Exercise: comparing volumes per atom across crystals of space group I4/mmm

Using r2SCAN+rVV10 as implemented in the unnamed plane-wave code, the volumes per atom were calculated for 8 crystals of space group I4/mmm. The results are shown below. Unlike the other columns, the mean atomic mass comes straight from the formula and not from the calculations.

| crystal | mean atomic mass (u) | volume per atom (Å³) |
|---|---|---|
| Be2TeSe4 | 66 | 23.45 |
| PdSb2N4 | 58 | 15.63 |
| TiAl3 | 32 | 15.57 |
| K2NiF4 | 30 | 14.65 |
| WSi2 | 80 | 13.35 |
| MoSi2 | 51 | 13.30 |
| Cu | 64 | 11.35 |
| BeCu2O2 | 34 | 10.53 |

The largest volume per atom in the table is that of Be2TeSe4, at 23.45 Å³. At the other end stands BeCu2O2, with 10.53 Å³. If we sort the crystals by mean atomic mass, the volume per atom goes up and down without a clear pattern.